Calculated volume per atom, longitudinal speed of sound and maximum zone-centre phonon frequency without LO shift of crystals that contain lead

The volume per atom, longitudinal speed of sound and maximum zone-centre phonon frequency without LO shift given here for 15 crystals that contain lead were calculated, with LDA as the method and CP2K as the code.

| crystal | structure | volume per atom (Å³) | longitudinal speed of sound (km/s) | max. phonon at Γ, no LO shift (cm⁻¹) |
|---|---|---|---|---|
| PbTiO3 | P4mm | 12.12 | 4.721 | 659.0 |
| CaPbO3 | R-3 | 13.77 | 5.207 | 557.0 |
| La2SnPbO6 | R-3 | 15.27 | 4.515 | 594.9 |
| SiGePbC | P3m1 | 18.63 | 4.907 | 709.9 |
| Si2Ge2PbC | Imm2 | 18.90 | 5.378 | 822.6 |
| Ca6PbBiN2 | Fm-3m | 22.19 | 4.872 | 408.8 |
| Ge5Pb | I-4m2 | 24.19 | 4.189 | 266.0 |
| CdPbSe2 | R-3m | 24.44 | 3.603 | 155.9 |
| Si5Sn2Pb | P-42m | 24.50 | 5.114 | 433.2 |
| Pb6SeS5 | P-3m1 | 24.89 | 3.683 | 234.9 |
| Pb2SeS | P4/mmm | 25.82 | 3.606 | 109.6 |
| Pb4TeSe2S | Pmmm | 27.61 | 3.431 | 179.5 |
| Pb7TeSe6 | C2/m | 27.74 | 3.403 | 143.3 |
| SnPb2Te2S | P-3m1 | 28.87 | 3.522 | 183.5 |
| SnPb3Te3Se | P4/mmm | 30.42 | 3.374 | 120.3 |

At the top of the range in longitudinal speed of sound sits Si2Ge2PbC with 5.378 km/s, and at the bottom SnPb3Te3Se with 3.374 km/s. In most cases, the crystal with the higher maximum zone-centre phonon frequency without LO shift also has the higher longitudinal speed of sound. An example that does not fit is PbTiO3, whose maximum zone-centre phonon frequency without LO shift (659.0 cm⁻¹) is higher than that of Si5Sn2Pb (433.2 cm⁻¹), although its longitudinal speed of sound (4.721 km/s) is lower than that of Si5Sn2Pb (5.114 km/s). The 6 crystals that contain selenium have a mean longitudinal speed of sound of 3.517 km/s, the others one of 4.714 km/s.

Keep in mind that a calculation like this cannot tell whether each of these crystals can be made, and some are known only on paper.